# Table of surface energy and mean nearest-neighbour distance for films with (11-20) faces that contain tellurium

Below are 8 films with (11-20) faces that contain tellurium with their surface energy and mean nearest-neighbour distance. Each value was calculated in MACE with MACE-MPA-0.

| crystal | crystal structure | film | surface energy (J/m²) | mean nearest-neighbour distance (Å) |
|---|---|---|---|---|
| CdPbTe2(11-20) | R-3m | 4.4 Å | 0.073 | 2.920 |
| HgSbTe2(11-20) | P-6m2 | 5.2 Å | 0.052 | 2.856 |
| NaSbTeSe(11-20) | R3m | 10.6 Å | 0.324 | 2.838 |
| Cd3TeS2(11-20) | P-3m1 | 6.0 Å | 0.437 | 2.754 |
| Ge2SnTeSe2(11-20) | P3m1 | 6.2 Å | 0.315 | 2.614 |
| AlCuTe2(11-20) | P3m1 | 8.5 Å | 0.196 | 2.593 |
| Be2Cd2TeS3(11-20) | P3m1 | 7.8 Å | -0.060 | 2.290 |
| CaTiTeO2(11-20) | P3m1 | 5.5 Å | 0.282 | 2.115 |

In this table, the surface energy says little about the mean nearest-neighbour distance. The highest surface energy belongs to Cd3TeS2(11-20) (0.437 J/m²). The lowest surface energy belongs to Be2Cd2TeS3(11-20) (-0.060 J/m²).